**Selected films that contain aluminium: calculated mean nearest-neighbour distance, electron affinity, minimum direct gap and surface energy**

Values of mean nearest-neighbour distance, electron affinity, minimum direct gap and surface energy are given for 10 films that contain aluminium. They were obtained from PBEsol calculations run in VASP.

| crystal | crystal structure | film | mean nearest-neighbour distance (Å) | electron affinity (eV) | minimum direct gap (eV) | surface energy (J/m²) |
|---|---|---|---|---|---|---|
| Al6SbAs2P3(100) | C2 | 18.0 Å | 2.4044 | 4.57 | 0.7 | 0.86 |
| Al3AsP2(11-20) | P3m1 | 7.8 Å | 2.3537 | 4.44 | 1.4 | 0.90 |
| AlGa2As2P(010) | Imm2 | 11.9 Å | 2.3825 | 4.29 | 1.4 | 0.67 |
| AlGaAsP(11-20) | P3m1 | 9.8 Å | 2.3699 | 4.02 | 1.5 | 0.73 |
| MgAlInO4(11-20) | R3m | 6.6 Å | 1.9072 | 4.00 | 2.0 | 1.28 |
| Al3InN4(010) | Cm | 8.0 Å | 1.8795 | 3.86 | 1.6 | 1.94 |
| Al2AsP(11-20) | P3m1 | 3.9 Å | 2.3299 | 3.81 | 2.2 | 0.71 |
| Al2GaN3(100) | Cmc2_1 | 4.7 Å | 1.8330 | 3.65 | 1.8 | 2.48 |
| GaAlN2(010) | Cm | 7.9 Å | 1.8599 | 3.57 | 2.2 | 2.15 |
| AlBN2(11-20) | R3m | 7.1 Å | 1.5934 | 2.89 | 2.3 | 1.45 |

- No crystal in the table exceeds Al6SbAs2P3(100) in electron affinity (4.57 eV), and none falls below AlBN2(11-20) (2.89 eV).
- The table shows a broad inverse relation between minimum direct gap and electron affinity: a larger minimum direct gap usually accompanies a smaller electron affinity.
- The trend does not hold for MgAlInO4(11-20) relative to Al3InN4(010): minimum direct gap 2.0 eV against 1.6 eV, electron affinity 4.00 eV against 3.86 eV. The crystal with the larger minimum direct gap thus has the larger electron affinity.
- Crystals that contain nitrogen (4 in the table) average 3.49 eV in electron affinity, against 4.19 eV for the others.